## Films that contain aluminium: minimum direct gap and electron affinity

Data: minimum direct gap and electron affinity of 11 films that contain aluminium, each value calculated in CP2K with PBE+D4. The geometries come from an earlier relaxation with PBEsol.

```
crystal         crystal structure    film  minimum direct gap (eV)  electron affinity (eV)
Al5As3P2(100)                Imm2   7.9 Å                      1.3                    4.34
AlSb(110)             zinc blende  13.1 Å                      1.3                    4.28
InAlN2(11-20)                P3m1   6.6 Å                      1.2                    4.24
AlGa4As5(100)                 I-4   9.0 Å                      0.9                    4.05
AlInTeC(11-20)                R3m   3.6 Å                      1.2                    4.03
Al2InAs2P(010)                 Cm   8.1 Å                      1.5                    3.99
AlGa3Sb4(010)                  Cm   4.3 Å                      1.4                    3.81
AlCuTe2(110)                I-42d   4.2 Å                      1.8                    3.66
GaAlN2(11-20)                 R3m   7.8 Å                      2.0                    3.65
AlBiO3(11-20)                 R3c   8.0 Å                      2.3                    3.62
GaAl3N4(11-20)               P3m1   4.7 Å                      1.9                    3.58
```

The largest electron affinity belongs to Al5As3P2(100) (4.34 eV), the smallest electron affinity to GaAl3N4(11-20) (3.58 eV). In most cases, a crystal whose electron affinity is larger has a smaller minimum direct gap. An exception: Al5As3P2(100), with a larger electron affinity than AlGa4As5(100) (4.34 eV against 4.05 eV), has a minimum direct gap of 1.3 eV, which is larger than the 0.9 eV of AlGa4As5(100).